The table lists the mean nearest-neighbour distance, density of states near the Fermi level and surface energy of 14 films with (11-20) faces, calculated with PBEsol in Quantum ESPRESSO.

| crystal | crystal structure | film | mean nearest-neighbour distance (Å) | DOS within 0.2 eV of the Fermi level (states/eV per atom) | surface energy (J/m²) |
|---|---|---|---|---|---|
| Al2PN(11-20) | R-3m | 9.4 Å | 2.03 | 0.14 | 0.41 |
| ZrWN2(11-20) | P-6m2 | 5.5 Å | 2.10 | 0.21 | 0.99 |
| WN(11-20) | WC type | 14.2 Å | 2.14 | 0.49 | 2.07 |
| NiGe(11-20) | R-3m | 5.6 Å | 2.36 | 0.61 | 1.05 |
| MgReN2(11-20) | P6_3/mmc | 7.2 Å | 2.04 | 0.50 | 1.34 |
| ZrHf3N4(11-20) | R-3m | 6.4 Å | 2.15 | 0.44 | 3.03 |
| PdTeSe(11-20) | P3m1 | 5.9 Å | 2.52 | 0.30 | 0.73 |
| MoN(11-20) | WC type | 4.3 Å | 2.07 | 0.72 | 2.37 |
| ZrTi2WC4(11-20) | R-3m | 7.8 Å | 2.09 | 0.34 | 3.37 |
| MoB2(11-20) | P6/mmm | 9.1 Å | 1.94 | 0.47 | 2.51 |
| ZrNbCN(11-20) | R3m | 4.8 Å | 2.15 | 0.41 | 3.12 |
| TiMoN2(11-20) | P-6m2 | 8.6 Å | 2.04 | 0.67 | 2.37 |
| PdS(11-20) | NiAs type | 7.2 Å | 2.41 | 0.56 | 0.62 |
| CoCu(11-20) | WC type | 7.4 Å | 2.36 | 1.12 | 2.33 |

Sorting by surface energy does not sort the crystals by density of states near the Fermi level in any clear way. The highest density of states near the Fermi level belongs to CoCu(11-20), at 1.12 states/eV per atom, and the lowest density of states near the Fermi level to Al2PN(11-20), at 0.14 states/eV per atom.